This table collects 9 crystals that contain gold together with their density and volume per atom. The values come from calculations with PBE, run in the unnamed plane-wave code. You do not need a calculation for the mean atomic mass: it comes straight from the formula.

| crystal | density (g/cm³) | mean atomic mass (u) | volume per atom (Å³) |
|---|---|---|---|
| Au2I3 (P-3m1) | 7.742 | 154.9 | 33.23 |
| Au2TeS3 (F222) | 7.502 | 103.0 | 22.79 |
| Li5Au3 (Im-3m) | 8.449 | 78.2 | 15.37 |
| K2Au (CdI2 type) | 2.923 | 91.7 | 52.11 |
| AuS2 (Pnnm) | 6.108 | 87.0 | 23.66 |
| Cu5AuRu2 (P1) | 11.111 | 89.6 | 13.39 |
| Au2Sb (P6/mmm) | 12.913 | 171.9 | 22.11 |
| Au2TeS3 (P6/mmm) | 8.899 | 103.0 | 19.21 |
| Cu5Au8Ru7 (P1) | 14.220 | 130.0 | 15.19 |

There is a tendency here: a higher density usually goes along with a smaller volume per atom. The trend is not followed by Au2Sb and Li5Au3. The density of Au2Sb is higher (12.913 g/cm³, against 8.449 g/cm³ for Li5Au3), while the volume per atom of Au2Sb, at 22.11 Å³, is larger than the 15.37 Å³ of Li5Au3.

Although Au2Sb has the larger volume per atom, it is denser than Li5Au3. The reason is the mean atomic mass: 171.9 u for Au2Sb against 78.2 u for Li5Au3. Since density is mean atomic mass over volume per atom, that is all there is to it. Of all the crystals in the table, K2Au has the largest volume per atom, 52.11 Å³, and Cu5AuRu2 has the smallest, 13.39 Å³.